The table lists the defect formation energy and maximum shift of a host atom of 11 point defects in crystals that contain magnesium, as calculated at the SevenNet-l3i5 level with SevenNet 0.13.0.

```
crystal	crystal structure	defect	defect formation energy (eV)	max. shift of a host atom (Å)
MgPb3Se4	R-3m	Pb interstitial, cell of 33 atoms	2.5	0.566
Mg3P2	P-3m1	Mg vacancy (4-fold site), cell of 29 atoms	1.5	0.309
MgF2	Imma	F vacancy (3-fold site), cell of 23 atoms	6.5	0.344
Mg2ZnCdO4	P3m1	Zn interstitial, cell of 33 atoms	1.9	1.385
Mg4TeSeS2	P3m1	Se-on-Te antisite, cell of 32 atoms	-0.9	0.181
Mg2ZnO3	I4/mmm	O vacancy (next to 5 Mg and 1 Zn), +0.75% biaxial strain in the (001) plane, cell of 29 atoms	6.1	0.412
MgCuSi	P-62m	Mg-on-Si antisite (next to 3 Cu and 6 Mg), cell of 27 atoms	0.9	0.207
Mg3TeC	Pm-3m	Te vacancy, cell of 39 atoms	2.6	0.031
Mg4PbAs2P2	P4/mmm	F interstitial, cell of 37 atoms	-2.3	0.194
MgO	rock salt	Mg vacancy, cell of 31 atoms	2.6	0.092
Mg3ZnO4	Cmmm	Mg vacancy (site 1 of 2), cell of 31 atoms	7.1	0.141
```

Within this table, the maximum shift of a host atom shows no recognisable trend with the defect formation energy. The 3 crystals that contain zinc have a mean maximum shift of a host atom of 0.646 Å, while the mean for the others is 0.240 Å. Of all entries, the Zn interstitial in Mg2ZnCdO4 has the largest maximum shift of a host atom and the Te vacancy in Mg3TeC the smallest, with 1.385 Å and 0.031 Å respectively. Neutral defects are considered, with energies referred to exchange of atoms with the pure elements.